Point defects in crystals that contain sulfur: maximum gap near the Fermi level, maximum atomic spin moment and defect formation energy

Below, 7 point defects in crystals that contain sulfur are listed together with their maximum gap near the Fermi level, maximum atomic spin moment and defect formation energy. All values were obtained from calculations with PBE+D3(BJ) in Quantum ESPRESSO.

```
crystal,crystal structure,defect,max. gap near the Fermi level (eV),max. spin moment of an atom (μB),defect formation energy (eV)
Sb2S3,R-3m,"S-on-Sb antisite, +1.5% biaxial strain in the (0001) plane, cell of 35 atoms",0.47,0.14,1.17
Ga3In5Se5S3,Cm,"Se-on-In antisite (site 5 of 5), cell of 32 atoms",0.34,0.30,2.10
ZnIn2S4,R3m,"Zn vacancy, cell of 27 atoms",0.28,0.39,3.95
SnS2,CdI2 type,"Sn vacancy, −1.2% biaxial strain in the (0001) plane, cell of 26 atoms",0.33,0.25,2.87
AlPS4,P222,"P vacancy (site 2 of 2), cell of 23 atoms",1.62,0.09,4.23
Al2SeS,R3m,"Al-on-S antisite, cell of 28 atoms",0.57,0.08,4.57
Sb2SeSI2,Pmn2_1,"Sb vacancy (5-fold site), cell of 23 atoms",0.66,0.10,2.80
```

As a rule, crystals whose maximum atomic spin moment is larger have a smaller maximum gap near the Fermi level. The tendency is not followed by the Se-on-In antisite in Ga3In5Se5S3 and the Sn vacancy in SnS2. Although the maximum atomic spin moment of the Se-on-In antisite in Ga3In5Se5S3 is larger (0.30 μB against 0.25 μB), its maximum gap near the Fermi level is larger than that of the Sn vacancy in SnS2 (0.34 eV against 0.33 eV). The energies listed are for neutral defects, the atoms being exchanged with the pure elements.